### Computed gap between filled and empty levels and maximum atomic spin moment across point defects in crystals that contain manganese

Here we compare gap between filled and empty levels and maximum atomic spin moment for 11 point defects in crystals that contain manganese. The values come from calculations with LDA, run in SIESTA. All structures come from an earlier relaxation with PBE.

```
crystal	crystal structure	defect	gap between filled and empty levels (eV)	max. spin moment of an atom (μB)
Ti2MnNiO6	R3	Ti vacancy (3-fold site), cell of 39 atoms	0.000	3.98
Mg3MnTe4	P-4m2	Mn vacancy, cell of 31 atoms	0.000	4.41
CaMnBiAs	I4/mmm	Ni-doped, +3% biaxial strain in the (001) plane, cell of 40 atoms	0.000	3.48
Mg4MnO5	R-3m	O vacancy (site 3 of 3), cell of 39 atoms	0.000	4.45
Sc2MnSe4	I4_1/amd	Cr-doped, cell of 28 atoms	0.000	4.30
MnS	R-3m	Fe-doped, cell of 28 atoms	0.000	4.10
MnSe	R-3m	Mn-on-Se antisite, cell of 28 atoms	0.063	4.17
MnP4	P-1	16.7% Fe	0.127	0.60
Mn2TeSe	Cm	Se vacancy, cell of 31 atoms	0.587	4.38
MnBi2Te4	–	Ge-doped, sheet, cell of 28 atoms	0.790	4.27
MnZnS2	Cm	Mg-doped, cell of 32 atoms	1.057	4.27
```

Compare maximum atomic spin moment with gap between filled and empty levels. No clear pattern emerges in this table.